For 10 crystals that contain silicon we have calculated the minimum direct gap, mean nearest-neighbour distance and effective hole mass with r2SCAN, using VASP, and the results are collected in the following table.

```
crystal    structure  minimum direct gap (eV)  mean nearest-neighbour distance (Å)  hole mass (mₑ)
Si3Ge           Pmm2                     0.83                               2.3657            0.19
Si11Ge         P-4m2                     0.84                               2.3601            0.21
Si2Ge           Imma                     1.18                               2.3695            0.18
Ti2SiSnO8       Pmmm                     1.73                               1.9022            1.90
InSiCN          P3m1                     1.93                               1.8952            0.54
Zr2SiSnO8       Pmmm                     2.18                               1.9609            2.32
Si2SnN4         Imma                     2.31                               1.8629            0.64
SiGeS4           I-4                     3.01                               2.1478            1.21
Mg4SiGeO8       P3m1                     4.74                               1.8018            3.83
Hf2SiGeO8        I-4                     5.29                               1.7861            1.50
```

A larger minimum direct gap mostly goes together with a smaller mean nearest-neighbour distance in this table, although some crystals depart from this. The tendency does not hold for SiGeS4 and InSiCN. Here the crystal with the larger minimum direct gap, SiGeS4 (3.01 eV against 1.93 eV), has the larger mean nearest-neighbour distance: 2.1478 Å against 1.8952 Å. The 4 crystals that contain oxygen have a mean minimum direct gap of 3.49 eV, the others one of 1.68 eV. The minimum direct gap spans a range from 0.83 eV for Si3Ge up to 5.29 eV for Hf2SiGeO8.